## Calculated energy above the bulk and band gap for sheets that contain bismuth

Each row is one of 9 sheets that contain bismuth. The energy above the bulk and band gap come from calculations with PBE+D3(BJ). The program was VASP 6.6.1.

```
crystal              form  energy above the bulk (J/m²)  band gap (eV)
TaBiSe2S2    single layer                         0.423          0.000
AuBiAsCl         2 layers                         0.552          0.000
Sc2Bi2As3I3      2 layers                         0.452          0.000
Bi2Sb2Se3S3      2 layers                         0.400          0.392
Bi2SeS2          2 layers                         0.371          0.633
Sc3BiTe5Se   single layer                         0.499          0.641
ZnBi2Se4     single layer                         0.404          0.849
YBi2SbS6         2 layers                         0.345          0.857
LiBiCl4          2 layers                         0.187          2.890
```

The energy above the bulk ranges from 0.187 J/m² for LiBiCl4 to 0.552 J/m² for AuBiAsCl. On the whole, a crystal with a larger band gap has a lower energy above the bulk. This is a tendency, not a law. Sc3BiTe5Se is an exception. Its band gap is larger than that of TaBiSe2S2 (0.641 eV against 0.000 eV). Yet its energy above the bulk is higher: 0.499 J/m² against 0.423 J/m².